For 18 crystals that contain magnesium, the band gaps were calculated with LDA. The program used was GPAW. The table below shows the results. Before these calculations, the structures had been relaxed with r2SCAN, which is a different method. Unlike the other columns, the mean atomic mass is fixed by the formula and needs no calculation.

| crystal | structure | mean atomic mass (u) | band gap (eV) |
|---|---|---|---|
| MgZnAg6 | P4/mmm | 92.1 | 0.00 |
| MgZn3Cd4O8 | P1 | 49.9 | 0.22 |
| Mg2Cd2TeSeS2 | Amm2 | 68.0 | 0.93 |
| NaMgSb | P4/nmm | 56.4 | 1.03 |
| MgCdSe2 | R3m | 73.7 | 1.07 |
| Mg3Zn2CdO6 | Pm | 34.3 | 1.14 |
| MgZnO2 | P-6m2 | 30.4 | 1.19 |
| Mg2PbTe2Se | Imm2 | 98.3 | 1.24 |
| MgZn5Se2S4 | P3m1 | 53.1 | 1.46 |
| Mg3Zn3SeS5 | P3m1 | 42.4 | 1.63 |
| Mg5PbSe3S3 | Cm | 55.2 | 1.93 |
| BaMgSO | Cmcm | 52.4 | 2.38 |
| MgS | P6_3mc | 28.2 | 3.21 |
| Ca3MgC4N8 | R-3m | 19.0 | 3.32 |
| Mg2TiSiO6 | R3 | 22.1 | 3.39 |
| Mg2TiGeO6 | Cc | 26.5 | 3.58 |
| CsMgCl3 | P6_3/mmc | 52.7 | 4.90 |
| MgF2 | fluorite | 20.8 | 6.08 |

Among these crystals, the band gap ranges from 0.00 eV for MgZnAg6 to 6.08 eV for MgF2. In general, the mean atomic mass is lower where the band gap is larger, although there are exceptions. Compare Mg2PbTe2Se and MgZn3Cd4O8. Mg2PbTe2Se has the larger band gap, 1.24 eV against 0.22 eV. Its mean atomic mass, however, is higher: 98.3 u against 49.9 u. Mg5PbSe3S3 and Mg3Zn2CdO6 break the tendency too. The band gap of Mg5PbSe3S3 is larger, at 1.93 eV compared with 1.14 eV for Mg3Zn2CdO6, but its mean atomic mass is higher, at 55.2 u compared with 34.3 u. The 6 crystals that contain zinc have a mean band gap of 0.94 eV. The mean for the other crystals is 2.75 eV.